## Defect formation energy and outward shift of the neighbours of point defects in crystals that contain aluminium

The defect formation energy and outward shift of the neighbours given here for 19 point defects in crystals that contain aluminium were obtained by calculation, with PBEsol as the method and VASP as the code.

| crystal | crystal structure | defect | defect formation energy (eV) | mean outward shift of neighbours (Å) |
|---|---|---|---|---|
| ScAl2In3N6 | Cm | Al-on-In antisite (site 3 of 3), cell of 36 atoms | -2.5 | -0.208 |
| AlRe2B2 | Cmmm | B vacancy, cell of 24 atoms | -0.8 | -0.109 |
| AlBAsN | Cm | Al vacancy, cell of 35 atoms | -0.4 | 0.081 |
| Al3In2Sb3As2 | Cm | Al-on-In antisite (next to 1 As and 3 Sb), cell of 30 atoms | -0.2 | -0.126 |
| Al6AsP5 | P-4m2 | As-on-P antisite (site 3 of 3), cell of 48 atoms | 0.3 | 0.059 |
| Nb2Al | P6_3/mmc | Al-on-Nb antisite (11-fold site), cell of 36 atoms | 0.6 | -0.028 |
| ScAlMgO4 | R3m | Sc-on-Mg antisite, cell of 28 atoms | 0.6 | 0.016 |
| AlGa7Sb2P6 | Pm | Ga-on-Sb antisite (next to 2 Al and 2 Ga), cell of 32 atoms | 1.2 | -0.155 |
| GaAlSb2 | P3m1 | Sb-on-Ga antisite (site 2 of 3), cell of 36 atoms | 1.5 | 0.269 |
| TiAl | P4/mmm | Ti-on-Al antisite, cell of 32 atoms | 1.8 | -0.019 |
| Ti2Al12WMo | I4/mmm | Al vacancy (next to 8 Al and 4 Ti), cell of 31 atoms | 2.0 | -0.017 |
| Al4In2P5N | Cm | P-on-Al antisite (site 3 of 4), cell of 24 atoms | 2.2 | -0.057 |
| AlGaSbAs | R3m | Sb vacancy, cell of 27 atoms | 2.4 | -0.352 |
| Al2In3SbAs4 | R3m | In vacancy (site 2 of 3), cell of 29 atoms | 2.6 | -0.432 |
| TiTaAl6 | P4/mmm | Ti vacancy, cell of 31 atoms | 2.7 | -0.009 |
| Al2Ga4As3P3 | P3m1 | P-on-Al antisite (next to 4 P), cell of 36 atoms | 2.7 | 0.007 |
| MgAl4CdO8 | F-43m | Mg-on-Al antisite, cell of 28 atoms | 3.2 | 0.118 |
| Al2Ga2AsP3 | Amm2 | As vacancy, cell of 31 atoms | 3.3 | -0.293 |
| Al2AsP | R3m | Al vacancy (next to 3 As and 1 P), cell of 27 atoms | 4.2 | -0.238 |

The largest outward shift of the neighbours in this set belongs to the Sb-on-Ga antisite in GaAlSb2 (0.269 Å), and the smallest outward shift of the neighbours belongs to the In vacancy in Al2In3SbAs4 (-0.432 Å). No clear connection between the outward shift of the neighbours and the defect formation energy can be seen in these results. A mean outward shift of the neighbours of -0.206 Å is found for the 4 crystals that contain indium, and one of -0.045 Å for the remaining crystals.

All defects are treated as neutral, with energies given for atoms exchanged with the pure elements.